**Results for crystals of the WC type: densities of states near the Fermi level**

For 7 crystals of the WC type, the table shows densities of states near the Fermi level. These are results of PBEsol calculations run in PySCF. Before these calculations, each structure was relaxed using PBE. Unlike the other columns, mean atomic mass follows from the formula alone.

```
crystal	mean atomic mass (u)	DOS within 0.2 eV of the Fermi level (states/eV per atom)
ErLu	171.12	3.893
DyEr	164.88	5.219
ErY	128.08	1.621
HfN	96.25	0.777
CoRh	80.92	1.069
NbN	53.46	0.116
SiC	20.05	0.288
```

A higher mean atomic mass tends to go with a higher density of states near the Fermi level, though not in every case. One exception: ErLu has a higher mean atomic mass than DyEr, 171.12 u against 164.88 u, but a lower density of states near the Fermi level, 3.893 states/eV per atom against 5.219 states/eV per atom. The density of states near the Fermi level ranges from 0.116 states/eV per atom for NbN to 5.219 states/eV per atom for DyEr. Mean density of states near the Fermi level: 3.578 states/eV per atom for the 3 crystals that contain erbium, 0.562 states/eV per atom for the rest.